Point defects in crystals that contain titanium: defect formation energy and density of states near the Fermi level

Listed below are 16 point defects in crystals that contain titanium. For each, the defect formation energy and density of states near the Fermi level were calculated with PBE, using Quantum ESPRESSO 7.5.

```
crystal    crystal structure                                                                      defect  defect formation energy (eV)  DOS within 0.4 eV of the Fermi level (states/eV per atom)
TiNbMo2                 C2/m                                            C interstitial, cell of 33 atoms                         -0.26                                                        0.9
TiIr2RuO8               Cmm2                           Ti-on-Ir antisite (site 2 of 2), cell of 24 atoms                         -6.41                                                        0.5
HfTiW4                 F-43m                                          Hf-on-W antisite, cell of 24 atoms                          0.85                                                        0.6
TiTa3C4                Pm-3m                                                Ti vacancy, cell of 31 atoms                          4.92                                                        0.3
Zr3Ti2N5                R-3m                                   N vacancy (site 1 of 3), cell of 39 atoms                          2.71                                                        0.4
TiNb2CN2               P-3m1                                            H interstitial, cell of 25 atoms                          1.96                                                        0.4
Ti2CN                   R-3m                                            H interstitial, cell of 29 atoms                          1.43                                                        0.3
Ti3TaSi4                Pmmm                                            O interstitial, cell of 33 atoms                         -0.93                                                        0.6
Ti3NbSi4                Pmmm                           Ti-on-Si antisite (site 1 of 2), cell of 32 atoms                          0.49                                                        0.7
ZrTiNbN3                I4mm  Nb-on-Ti antisite, −1% biaxial strain in the (001) plane, cell of 30 atoms                          1.31                                                        0.4
ZrTiCrN3                P3m1                         N vacancy (next to 3 Ti and 3 Zr), cell of 23 atoms                          2.82                                                        0.4
Sr2TiRuO6               I4/m                                   O vacancy (site 2 of 2), cell of 29 atoms                          4.06                                                        0.5
TiCoSi                 P-62m                                            O interstitial, cell of 28 atoms                         -0.12                                                        0.7
TiNbSi4                 F222                                                Ti vacancy, cell of 35 atoms                          3.87                                                        0.3
Ti3Pt                  Pm-3n                                         Pt-on-Ti antisite, cell of 32 atoms                          1.23                                                        1.1
Ti2Ni           antifluorite                                         Ni-on-Ti antisite, cell of 24 atoms                         -0.66                                                        1.5
```

The highest defect formation energy in the table belongs to the Ti vacancy in TiTa3C4, at 4.92 eV. The lowest belongs to the Ti-on-Ir antisite in TiIr2RuO8, at -6.41 eV. The density of states near the Fermi level mostly falls as the defect formation energy rises. Crystals with a higher defect formation energy usually show a lower density of states near the Fermi level. The Pt-on-Ti antisite in Ti3Pt and the Ti-on-Ir antisite in TiIr2RuO8 form an exception. The defect formation energy of the Pt-on-Ti antisite in Ti3Pt is 1.23 eV, against -6.41 eV for the Ti-on-Ir antisite in TiIr2RuO8. The density of states near the Fermi level of the Pt-on-Ti antisite in Ti3Pt is 1.1 states/eV per atom, which is higher than the 0.5 states/eV per atom of the Ti-on-Ir antisite in TiIr2RuO8. Another exception is the pair of the O vacancy in Sr2TiRuO6 and the H interstitial in Ti2CN. The O vacancy in Sr2TiRuO6 has the higher defect formation energy, with 4.06 eV against 1.43 eV. Yet the density of states near the Fermi level of the O vacancy in Sr2TiRuO6 is higher, with 0.5 states/eV per atom against 0.3 states/eV per atom.